## Results for crystals of space group R-3m that contain oxygen, volume per atom, density and maximum atomic spin moment

With PBE in VASP 6.6.1, the volume per atom, density and maximum atomic spin moment were calculated for 9 crystals of space group R-3m that contain oxygen. The results are listed in the table.

\begin{tabular}{lrrr}
\hline
crystal & volume per atom (Å³) & density (g/cm³) & max. spin moment of an atom (μB) \\
\hline
MgCoO2 & 9.508 & 5.032 & 2.57 \\
VO & 9.650 & 5.759 & 2.15 \\
MgFeO2 & 9.744 & 4.778 & 3.56 \\
MgMnO2 & 10.420 & 4.432 & 4.44 \\
NaRuO2 & 11.109 & 5.832 & 0.85 \\
YbMnO2 & 12.046 & 8.960 & 4.44 \\
YMn2O4 & 12.902 & 4.831 & 4.37 \\
BaMnO2 & 15.896 & 5.857 & 4.45 \\
Eu2SeO & 21.620 & 7.660 & 6.59 \\
\hline
\end{tabular}

The volume per atom ranges from 9.508 Å³ for MgCoO2 to 21.620 Å³ for Eu2SeO. In most cases, a larger volume per atom goes with a larger maximum atomic spin moment. Exceptions may occur.

NaRuO2 is an exception. Its volume per atom is larger than that of MgCoO2 (11.109 Å³ against 9.508 Å³). Yet its maximum atomic spin moment, 0.85 μB, is smaller than that of MgCoO2, 2.57 μB. Averaged over the 3 crystals that contain magnesium, the volume per atom is 9.891 Å³. Averaged over the others, it is 13.870 Å³.